All band gap and effective electron mass values in the following table come from LDA calculations in FLEUR MaX-R8.1. The table covers 7 crystals of two elements. All calculations start from structures relaxed with another method, PBEsol.

| crystal | structure | band gap (eV) | electron mass (mₑ) |
|---|---|---|---|
| AlAs | zinc blende | 1.36 | 0.314 |
| MgTe | zinc blende | 2.24 | 0.159 |
| AlSb | zinc blende | 1.16 | 0.345 |
| BaS | rock salt | 1.97 | 0.422 |
| AlP | zinc blende | 1.45 | 0.317 |
| MgS | rock salt | 2.59 | 0.336 |
| GeC | R-3m | 0.47 | 0.305 |

The largest effective electron mass in the table belongs to BaS (0.422 mₑ), the smallest to MgTe (0.159 mₑ). In this table, band gap and effective electron mass are not related in any clear way. Moving one element down its group gives AlP 0.317 mₑ, AlAs 0.314 mₑ, AlSb 0.345 mₑ. The effective electron mass follows no steady trend here.

With LDA, calculated band gaps usually come out smaller than the measured values.